**Crystals of space group P-3m1 that contain germanium: calculated lattice parameter a and band gap**

This table gives the lattice parameter a and band gap of 7 crystals of space group P-3m1 that contain germanium, as obtained from optB86b-vdW calculations carried out in VASP 6.6.1.

```
crystal      a (Å)  band gap (eV)
Ga2Ge2Te5   4.1273            0.0
SiGe2       3.9693            0.5
Sc2Ge2Te5   4.1686            0.6
Ge2Sb2Te5   4.2763            0.3
Ge2Sn       4.2531            0.0
Cr6GeSn     5.3462            0.0
MnFeNi2Ge2  4.0517            0.0
```

Of all entries, Cr6GeSn shows the largest lattice parameter a, at 5.3462 Å, while SiGe2 shows the smallest lattice parameter a, at 3.9693 Å. In this table, the lattice parameter a and the band gap show no clear relation to each other. Although the lattice parameter a of Ga2Ge2Te5 (4.1273 Å) is close to that of Sc2Ge2Te5 (4.1686 Å), the two differ clearly in band gap, with 0.0 eV and 0.6 eV.